Data memo: ionisation energy, band gap and electron affinity of films with (001) faces

Calculations with LDA in GPAW gave the ionisation energy, band gap and electron affinity shown below for 14 films with (001) faces. The geometries used here come from an earlier relaxation with PBEsol.

| crystal | crystal structure | film | ionisation energy (eV) | band gap (eV) | electron affinity (eV) |
|---|---|---|---|---|---|
| NaLaO2(001) | I4_1/amd | 14.2 Å | 3.52 | 2.14 | 1.38 |
| Pb3SeS2(001) | Immm | 12.7 Å | 4.54 | 0.86 | 3.67 |
| CaMgO4(001) | P2_1/c | 5.2 Å | 4.99 | 3.10 | 1.89 |
| PtI2(001) | P2_1/c | 6.7 Å | 5.48 | 0.33 | 5.15 |
| TiO2(001) | – | 7 Å, Ti at the surface | 6.01 | 1.52 | 4.49 |
| Zr3Se2O4(001) | – | 8 Å, Se at the surface | 6.05 | 0.72 | 5.33 |
| HfSO(001) | P2_13 | 5.6 Å | 6.06 | 2.51 | 3.55 |
| RbCl(001) | rock salt | 6.5 Å | 6.25 | 4.66 | 1.59 |
| KF(001) | rock salt | 21.2 Å | 6.41 | 5.50 | 0.92 |
| LiGaO2(001) | P4_12_12 | 8.0 Å | 6.64 | 2.60 | 4.05 |
| GeO2(001) | rutile | 4.3 Å | 7.20 | 0.58 | 6.62 |
| ZrO2(001) | – | 8 Å, O at the surface | 7.46 | 3.76 | 3.70 |
| HfO2(001) | P2_1/c | 7.8 Å | 7.54 | 4.11 | 3.43 |
| SiGeO4(001) | P2_1 | 14.1 Å | 8.08 | 2.89 | 5.18 |

The extremes of band gap are 5.50 eV for KF(001) and 0.33 eV for PtI2(001). Most crystals with a larger band gap show a smaller electron affinity. ZrO2(001) departs from the tendency relative to NaLaO2(001): a larger band gap (3.76 eV against 2.14 eV) with a larger electron affinity (3.70 eV against 1.38 eV).